### Crystals of three elements: band gap and effective electron mass

We calculated the band gap and effective electron mass of 10 crystals of three elements with PBE. The calculations used CP2K. The table gives the results. Before these calculations, all structures had been relaxed with PBEsol. The mean atomic mass is not a calculated result. It follows from the formula.

```
crystal             band gap (eV)  mean atomic mass (u)  electron mass (mₑ)
CsRbO2 (Pmmm)               1.809                 62.59               0.557
LuYO3 (R3c)                 4.414                 62.37               0.454
TaCuO3 (R-3c)               0.725                 58.50               0.582
Ta2MnO6 (P4_2/mnm)          1.039                 56.98               1.398
GeSn5N8 (F-43m)             0.413                 55.59               0.090
Sr2WO5 (C2/m)               2.842                 54.88               0.781
ZrZnN2 (Ima2)               0.920                 46.15               0.879
MgZn7S8 (Pm)                2.307                 46.15               0.187
RbLiF2 (C2/c)               6.543                 32.60               0.540
Sc2AlN3 (C2/m)              0.392                 26.49               0.282
```

Effective electron mass and band gap vary without a clear pattern across the table. The 3 crystals that contain nitrogen have a mean band gap of 0.575 eV. The others have a mean of 2.811 eV. Band gaps calculated with PBE tend to be too small.